The table lists the density of states near the Fermi level, formation energy and density of 14 crystals that contain bismuth, calculated with r2SCAN+rVV10 in the unnamed plane-wave code.

| crystal | DOS within 0.2 eV of the Fermi level (states/eV per atom) | formation energy (eV/atom) | density (g/cm³) |
|---|---|---|---|
| AlGa3Bi2As2 (Cmm2) | 0.0 | -0.167 | 6.2 |
| Ca2TaBiO6 (P4/mmm) | 0.1 | -2.373 | 6.4 |
| ScRu2BiO6 (R3) | 0.4 | -1.698 | 7.8 |
| SiPbBi2 (R3m) | 0.5 | 0.364 | 7.9 |
| Ba2TaBiO6 (P4/mmm) | 0.1 | -2.665 | 8.1 |
| Cd4Bi2O (I4/mmm) | 0.3 | -0.210 | 9.0 |
| AgAuSn6Bi2 (C2) | 0.4 | 0.076 | 9.1 |
| CuAuSn6Bi2 (C2) | 0.4 | 0.073 | 9.1 |
| Ni4Sn2BiSb (I4/mmm) | 0.6 | 0.154 | 9.2 |
| NiAuSn6Bi2 (C2) | 0.4 | 0.009 | 9.3 |
| AuPdSn6Bi2 (C2) | 0.4 | -0.068 | 9.3 |
| AuPtSn6Bi2 (C2) | 0.4 | -0.088 | 9.9 |
| Pb4Bi2O (I4/mmm) | 0.2 | -0.270 | 10.4 |
| NiCu2Bi (Heusler) | 0.4 | 0.368 | 11.0 |

NiCu2Bi has the highest formation energy in the table, 0.368 eV/atom. Ba2TaBiO6 has the lowest formation energy, -2.665 eV/atom. Where the density of states near the Fermi level is higher, the formation energy tends to be higher as well. ScRu2BiO6 and AlGa3Bi2As2 go against it. Although the density of states near the Fermi level of ScRu2BiO6 (0.4 states/eV per atom) is higher than that of AlGa3Bi2As2 (0.0 states/eV per atom), its formation energy (-1.698 eV/atom) is lower than the -0.167 eV/atom of AlGa3Bi2As2. Split the table: 5 crystals contain oxygen, with a mean formation energy of -1.443 eV/atom. The others average 0.080 eV/atom.